Entropy at 298 K, mean nearest-neighbour distance and Young's modulus of crystals of two elements

The table lists the entropy at 298 K, mean nearest-neighbour distance and Young's modulus of 15 crystals of two elements, calculated with PET-OMAD-S in UPET.

| crystal | entropy at 298 K (J/(K·mol of atoms)) | mean nearest-neighbour distance (Å) | Young's modulus (GPa) |
|---|---|---|---|
| Cu2Au (cubic Laves) | 39.50 | 2.54 | 117.5 |
| NiH (rock salt) | 14.77 | 1.84 | 274.7 |
| Li3As (P6_3/mmc) | 23.61 | 2.53 | 69.8 |
| AlOs (CsCl type) | 27.52 | 2.59 | 291.3 |
| InNi (P6/mmm) | 36.59 | 2.61 | 123.2 |
| Zr2Fe (I4/mcm) | 36.85 | 2.68 | 70.0 |
| SrP (P-62m) | 33.75 | 2.67 | 68.6 |
| ZrSi (Pnma) | 24.38 | 2.59 | 220.6 |
| LiPt (WC type) | 28.13 | 2.62 | 164.3 |
| KW3 (Fm-3m) | 39.89 | 2.81 | 104.2 |
| Ta3Mo (Fm-3m) | 38.46 | 2.80 | 98.1 |
| GaRh (CsCl type) | 33.52 | 2.59 | 168.4 |
| TaNb3 (Fm-3m) | 39.02 | 2.84 | 59.8 |
| BaSe (rock salt) | 46.73 | 3.28 | 52.5 |
| Al3Ag (P-6m2) | 31.95 | 2.80 | 68.4 |

- The lowest Young's modulus belongs to BaSe (52.5 GPa), the highest Young's modulus to AlOs (291.3 GPa).
- In most cases, a crystal with a larger mean nearest-neighbour distance shows a lower Young's modulus.
- The tendency does not hold for LiPt and Li3As. Although LiPt has a larger mean nearest-neighbour distance (2.62 Å against 2.53 Å), its Young's modulus is higher than that of Li3As (164.3 GPa against 69.8 GPa).